## Band gaps across crystals of two elements, calculated values

The band gaps of 8 crystals of two elements are tabulated below. I obtained them from calculations with revPBE+D3(BJ), carried out in CP2K. I did not relax the structures in this step. They had been relaxed with LDA beforehand. The column with the mean atomic mass comes from the formula alone.

```
crystal            band gap (eV)  mean atomic mass (u)
SiO2 (Ima2)                  5.9                  20.0
AlN (Pa-3)                   2.4                  20.5
AlN (wurtzite)               4.4                  20.5
AlN (zinc blende)            3.4                  20.5
AlN (NiAs type)              5.0                  20.5
MgAl7 (R-3m)                 0.0                  26.6
Al7Ga (R-3m)                 0.0                  32.3
CeO2 (I4_1/amd)              1.6                  57.4
```

Mean band gap: 3.8 eV for the 4 crystals that contain nitrogen, 1.9 eV for the others. I see a tendency for the mean atomic mass to run against the band gap: where the band gap is larger, the mean atomic mass is mostly lower. Not every crystal fits. Compared with MgAl7, CeO2 has a larger band gap (1.6 eV versus 0.0 eV) but a higher mean atomic mass (57.4 u versus 26.6 u).

Band gaps from revPBE+D3(BJ) usually underestimate the measured values.